Listed below are 15 crystals of space group P2_1/m together with their formation energy and mean nearest-neighbour distance, each obtained from a MACE-MPA-0 calculation in MACE.

| crystal | formation energy (eV/atom) | mean nearest-neighbour distance (Å) |
|---|---|---|
| LaScO3 | -3.64 | 2.104 |
| HfTi3Si4 | -0.77 | 2.489 |
| Hf2TiMoSi2 | -0.72 | 2.614 |
| Ba2GeSe2S2 | -1.40 | 2.549 |
| Ti2NiIrSi2 | -0.93 | 2.426 |
| Ni3PdGe4 | -0.33 | 2.395 |
| CsAsH2O4 | -1.53 | 1.508 |
| Ru2SiGe | -0.44 | 2.472 |
| Ni3PtGe4 | -0.34 | 2.399 |
| Ti2CoNiSi2 | -0.85 | 2.398 |
| FeCo2Pd | 0.06 | 2.505 |
| Ba2GeTe2Se2 | -1.25 | 2.726 |
| HfTiSe4 | -1.09 | 2.642 |
| Al6S7 | -0.81 | 2.404 |
| Ti2TaNbMo4 | -0.08 | 2.715 |

Within this set, knowing the mean nearest-neighbour distance of a crystal says little about its formation energy. At 2.726 Å, the mean nearest-neighbour distance of Ba2GeTe2Se2 exceeds that of every other entry, and at 1.508 Å, the mean nearest-neighbour distance of CsAsH2O4 is below all the rest.